### Crystals of space group R3m: density of states near the Fermi level, mean nearest-neighbour distance and formation energy

We calculated the density of states near the Fermi level, mean nearest-neighbour distance and formation energy of 12 crystals of space group R3m. The method was r2SCAN. The calculations ran in the unnamed plane-wave code. The mean atomic mass was not calculated. It is taken from the formula.

| crystal | DOS within 0.2 eV of the Fermi level (states/eV per atom) | mean nearest-neighbour distance (Å) | formation energy (eV/atom) | mean atomic mass (u) |
|---|---|---|---|---|
| SiSn2Pb | 0.089 | 2.69 | 0.2023 | 118.18 |
| Ga3InBBi5 | 0.123 | 2.66 | 0.2231 | 137.97 |
| InCuTe2 | 0.094 | 2.64 | -0.3152 | 108.39 |
| AlBiAsP | 0.258 | 2.54 | -0.1534 | 85.46 |
| CoNiPtSi3 | 0.480 | 2.30 | -0.3261 | 66.16 |
| Al4Sb2PN | 0.092 | 2.30 | -0.2381 | 49.55 |
| ZrMoSiN | 0.689 | 2.29 | -0.5831 | 57.32 |
| ZrWSiN | 0.593 | 2.28 | -0.4362 | 79.29 |
| ZrVSiC | 0.483 | 2.26 | -0.5278 | 45.57 |
| Ga5As2PN2 | 0.068 | 2.15 | -0.2290 | 55.74 |
| TiWCO | 0.230 | 2.09 | -1.1910 | 64.93 |
| Si5C3 | 0.152 | 1.89 | 0.2052 | 22.06 |

- No crystal in the table has a mean nearest-neighbour distance above that of SiSn2Pb, which is 2.69 Å. No crystal has one below that of Si5C3, which is 1.89 Å.
- The mean atomic mass and the mean nearest-neighbour distance tend to rise together. There may be exceptions.
- An exception is TiWCO. Its mean atomic mass of 64.93 u is higher than the 49.55 u of Al4Sb2PN. Its mean nearest-neighbour distance of 2.09 Å is smaller than the 2.30 Å of Al4Sb2PN.